Computed band gap, volume per atom and density of selected crystals of space group Fmm2

The following table gives calculated band gap, volume per atom and density for 6 crystals of space group Fmm2. The calculations used LDA and were carried out with CP2K. Mean atomic masses are included for reference. They follow from the formula of each crystal. With LDA, calculated volumes are usually a little smaller than measured, and the densities correspondingly a little too high.

```
crystal    mean atomic mass (u)  band gap (eV)  volume per atom (Å³)  density (g/cm³)
ZrSi3O8                      25          4.976                20.134            2.086
BN                           12          3.339                 8.836            2.332
AlB2N3                       15          2.251                10.496            2.390
AlB3As2P2                    34          0.603                14.249            3.951
Zn8SeS7                      52          0.000                18.026            4.758
BSb                          66          0.000                21.972            5.010
```

As a tendency, the volume per atom is larger for crystals whose mean atomic mass is higher. The tendency does not hold for AlB3As2P2 and ZrSi3O8. Although the mean atomic mass of AlB3As2P2 is higher (34 u compared with 25 u), its volume per atom, 14.249 Å³, is smaller than that of ZrSi3O8, 20.134 Å³. Within the table, the volume per atom is largest for BSb, at 21.972 Å³, and smallest for BN, at 8.836 Å³.